### Calculated density and elastic constant C13 of crystals that contain nitrogen

The following table gives density and elastic constant C13 for 11 crystals that contain nitrogen. The values were obtained with MACE-MPA-0, as implemented in MACE 0.3.16.

| crystal | structure | density (g/cm³) | C13 (GPa) |
|---|---|---|---|
| Si3N4 | P31c | 3.13 | 120.58 |
| RbVCuN2 | P-4m2 | 4.51 | 16.04 |
| InBN2 | P3m1 | 6.00 | 94.02 |
| Ti2MoCN2 | P-3m1 | 6.42 | 183.46 |
| Hf3Si3N8 | P-6 | 6.47 | 91.55 |
| ZrCr4N5 | R-3m | 6.49 | 129.77 |
| Cr2N | P-31m | 6.99 | 215.04 |
| NbRuN2 | P3m1 | 7.43 | 126.39 |
| Zr2HfVN4 | P4mm | 8.48 | 153.07 |
| HfNb4N5 | I4/mmm | 9.20 | 197.48 |
| HfW2MoN4 | P-3m1 | 13.74 | 230.23 |

Of the crystals listed, HfW2MoN4 has the highest elastic constant C13 (230.23 GPa) and RbVCuN2 the lowest (16.04 GPa). In general, the density is higher where the elastic constant C13 is higher. Ti2MoCN2 and NbRuN2 run against this tendency. The elastic constant C13 is 183.46 GPa for Ti2MoCN2 and 126.39 GPa for NbRuN2, but the density of Ti2MoCN2, 6.42 g/cm³, is lower than that of NbRuN2, 7.43 g/cm³.